With PBEsol in CP2K 2026.2, the volume per atom and density were calculated for 10 crystals that contain nickel, and the table collects the results. The mean atomic mass comes from the formula, not from the calculations.

| crystal | mean atomic mass (u) | volume per atom (Å³) | density (g/cm³) |
|---|---|---|---|
| MnCo2Ni4PtB8 (Cm) | 43.1 | 8.152 | 8.774 |
| NiCu4PdSn2 (Pmm2) | 82.1 | 14.355 | 9.496 |
| La2AlGaNi8 (P-6m2) | 70.3 | 14.579 | 8.011 |
| Ni3RuSi4 (R3) | 48.7 | 11.592 | 6.974 |
| CoNiAs2 (Pnnm) | 66.9 | 13.796 | 8.049 |
| In2Ni3Sb2 (C2/m) | 92.7 | 18.132 | 8.494 |
| La2ZnGaNi8 (P-6m2) | 73.5 | 14.487 | 8.429 |
| CoNiGe2 (Pmn2_1) | 65.7 | 13.284 | 8.216 |
| Zn2Ni3Pd3N2 (P4mm) | 65.4 | 12.060 | 9.006 |
| NiCuPd4Sn2 (Pmmm) | 98.2 | 15.292 | 10.660 |

The volume per atom ranges from 8.152 Å³ for MnCo2Ni4PtB8 to 18.132 Å³ for In2Ni3Sb2. Crystals with a larger volume per atom tend to have a higher mean atomic mass as well. A counterexample is La2AlGaNi8, whose volume per atom of 14.579 Å³ is larger than the 14.355 Å³ of NiCu4PdSn2, while its mean atomic mass, 70.3 u, is lower than the 82.1 u found for NiCu4PdSn2. The 3 crystals that contain cobalt have a mean volume per atom of 11.744 Å³, the others one of 14.357 Å³.